### Crystals that contain zirconium: mean nearest-neighbour distance and formation energy

Listed below are 10 crystals that contain zirconium, each with its mean nearest-neighbour distance and formation energy, all calculated with PBEsol as implemented in VASP.

| crystal | structure | mean nearest-neighbour distance (Å) | formation energy (eV/atom) |
|---|---|---|---|
| Zr3Hf3O2 | C2 | 2.23 | -1.4753 |
| ZrV2Co2 | I4/mmm | 2.40 | 0.0438 |
| SrZrSi2 | Amm2 | 2.67 | -0.4868 |
| Ba3ZrNb2O9 | P4/mmm | 2.22 | -3.1086 |
| Zr4HfV2N7 | Cm | 2.15 | -1.6917 |
| ZrGeSn2O8 | I-4 | 1.93 | -2.1404 |
| ZrGe3O8 | Pm | 1.81 | -2.0688 |
| Zr2CN | Fmmm | 2.29 | -1.4964 |
| Zr3N | R-3c | 2.24 | -1.0385 |
| ZrW3Si4 | Cmc2_1 | 2.51 | -0.2318 |

The formation energy is highest for ZrV2Co2, at 0.0438 eV/atom, and lowest for Ba3ZrNb2O9, at -3.1086 eV/atom. A higher formation energy is, for the most part, accompanied by a larger mean nearest-neighbour distance. ZrV2Co2 departs from this trend. Its formation energy is higher than that of SrZrSi2 (0.0438 eV/atom against -0.4868 eV/atom), yet its mean nearest-neighbour distance is smaller (2.40 Å against 2.67 Å). The 4 crystals that contain oxygen have a mean formation energy of -2.1983 eV/atom, compared with -0.8169 eV/atom for the remainder.